**Crystals that contain germanium, calculated formation energy and volume per atom**

The table lists formation energy and volume per atom for 8 crystals that contain germanium. All values were calculated with MACE-MPA-0 in MACE.

| crystal | structure | formation energy (eV/atom) | volume per atom (Å³) |
|---|---|---|---|
| Si3Ge6Sn | Cm | 0.03 | 23.348 |
| RuGe2 | fluorite | -0.05 | 17.107 |
| Ti3TaSi3Ge | Pmm2 | -0.43 | 15.250 |
| Ge2As2O | Cmc2_1 | -0.44 | 22.413 |
| PdPtSiGe | P2_1/m | -0.55 | 15.783 |
| GeCO4 | F-43m | -1.11 | 15.284 |
| ZrGe3O8 | Pmmm | -2.13 | 10.696 |
| Ti3GeO8 | Immm | -2.82 | 10.446 |

Si3Ge6Sn has the highest formation energy in the table, at 0.03 eV/atom. Ti3GeO8 has the lowest, at -2.82 eV/atom. A larger volume per atom tends to go with a higher formation energy. This is a tendency, not a strict rule. The tendency does not hold for PdPtSiGe and Ti3TaSi3Ge. Here PdPtSiGe has the larger volume per atom, 15.783 Å³ against 15.250 Å³, but a lower formation energy, -0.55 eV/atom against -0.43 eV/atom. The mean formation energy is -1.62 eV/atom for crystals that contain oxygen, of which there are 4. For the rest it is -0.25 eV/atom.